Computed bulk modulus and maximum zone-centre phonon frequency without LO shift of crystals of space group Imm2

The table lists the bulk modulus and maximum zone-centre phonon frequency without LO shift of 18 crystals of space group Imm2, which we calculate with PET-MAD-S 1.6+D3(BJ) in UPET 0.3.1.

```
crystal	bulk modulus (GPa)	max. phonon at Γ, no LO shift (cm⁻¹)
BaSrBi	25.5	115.23
Mo2TeSe3	41.2	348.39
Cd4HgTe4Se	41.4	180.73
Cd2HgTe2Se	42.9	167.73
MgHg4Se4S	50.5	343.22
In3SbAsP	55.6	292.51
Be2HgTe2Se	55.9	495.25
NbReMo2S8	57.8	439.86
Al3SbAs2	62.3	355.36
MgZn4Se4S	62.9	370.68
Ga3SbAsP	64.6	340.15
Al3SbAsP	66.1	407.50
Zn5TeSeS3	68.3	318.68
In7P6N	72.9	507.31
Al4GaP5	82.3	458.53
Ta2Nb4AsP5	170.5	370.14
TaNbP2	173.3	373.07
TaNbN2	299.0	638.73
```

Where the bulk modulus is higher, the maximum zone-centre phonon frequency without LO shift is usually higher too. Zn5TeSeS3 and Be2HgTe2Se run against this tendency: Zn5TeSeS3 has the higher bulk modulus of the two (68.3 GPa against 55.9 GPa), yet its maximum zone-centre phonon frequency without LO shift, 318.68 cm⁻¹, is lower than that of Be2HgTe2Se, 495.25 cm⁻¹. The comparison of In3SbAsP with Mo2TeSe3 gives a further exception. With 55.6 GPa against 41.2 GPa, In3SbAsP has the higher bulk modulus, while its maximum zone-centre phonon frequency without LO shift of 292.51 cm⁻¹ is lower than the 348.39 cm⁻¹ of Mo2TeSe3. The bulk modulus drops at every step of the series Al3SbAsP 66.1 GPa, Ga3SbAsP 64.6 GPa, In3SbAsP 55.6 GPa. Splitting the table, we find a mean bulk modulus of 214.3 GPa for the 3 crystals that contain tantalum and of 56.7 GPa for all others.